## Band gap and effective hole mass of crystals of space group P3m1

The band gap and effective hole mass of 9 crystals of space group P3m1 were calculated with LAK, using VASP, and are collected in the table. Structural relaxation preceded the calculations and was carried out with PBE.

| crystal | band gap (eV) | hole mass (mₑ) |
|---|---|---|
| Be2CdHgTe4 | 1.2 | 0.29 |
| Be2CdHgSe4 | 1.3 | 0.43 |
| Si5SnC6 | 1.5 | 0.62 |
| Si5PbC6 | 0.8 | 0.64 |
| Zn2Pb2TeS3 | 1.2 | 0.70 |
| ScAl3B2N6 | 2.9 | 0.79 |
| Al5GaIn2N8 | 1.6 | 0.85 |
| LaScAl2O6 | 3.7 | 1.38 |
| LaScO3 | 4.0 | 1.94 |

The smallest band gap in the table is that of Si5PbC6 (0.8 eV), and the largest band gap is that of LaScO3 (4.0 eV). Across the table, effective hole mass and band gap tend to increase together: crystals with a larger effective hole mass mostly have a larger band gap.

The tendency does not hold for Si5PbC6 relative to Be2CdHgSe4: with 0.64 mₑ against 0.43 mₑ, Si5PbC6 has the larger effective hole mass, but its band gap of 0.8 eV is smaller than that of Be2CdHgSe4, 1.3 eV. Separating the 3 crystals that contain scandium from the others gives mean band gap values of 3.5 eV and 1.3 eV, respectively.